Calculated effective electron mass and band gap of crystals that contain selenium

For 9 crystals that contain selenium, the table gives effective electron mass and band gap. The values come from revPBE calculations that I run in SIESTA 5.4.2. Before these calculations, PBEsol serves to relax the crystal structures. The mean atomic mass is taken from the formula, not from the calculations.

| crystal | structure | electron mass (mₑ) | mean atomic mass (u) | band gap (eV) |
|---|---|---|---|---|
| KY3TeSeS3 | P-6 | 0.65 | 67.62 | 1.212 |
| La8Te3Se3N4 | Pm | 0.71 | 99.28 | 0.743 |
| GeSe2 | I-42d | 0.61 | 76.86 | 1.623 |
| Zn2Be2Te2SeS | P3m1 | 0.28 | 64.38 | 1.370 |
| Zn2Cd2Te2SeS | P3m1 | 0.12 | 90.23 | 0.974 |
| La8Se3S3N4 | Pm | 0.89 | 83.36 | 1.052 |
| Pb4TeSe2S | P4mm | 0.73 | 143.30 | 0.440 |
| Zn2Pb2Te2SeS | P3m1 | 0.34 | 113.92 | 0.741 |
| SiSe2 | I-42d | 0.53 | 62.01 | 2.536 |

- SiSe2 has the largest band gap in the table, 2.536 eV, and Pb4TeSe2S the smallest, 0.440 eV.
- On the whole, the mean atomic mass falls as the band gap rises: where the band gap is larger, the mean atomic mass tends to be lower.
- Against this tendency, GeSe2 has a larger band gap than KY3TeSeS3 (1.623 eV against 1.212 eV) and yet a higher mean atomic mass (76.86 u against 67.62 u).
- Of the crystals in the table, 6 contain tellurium. Their mean band gap is 0.913 eV, against 1.737 eV for the others.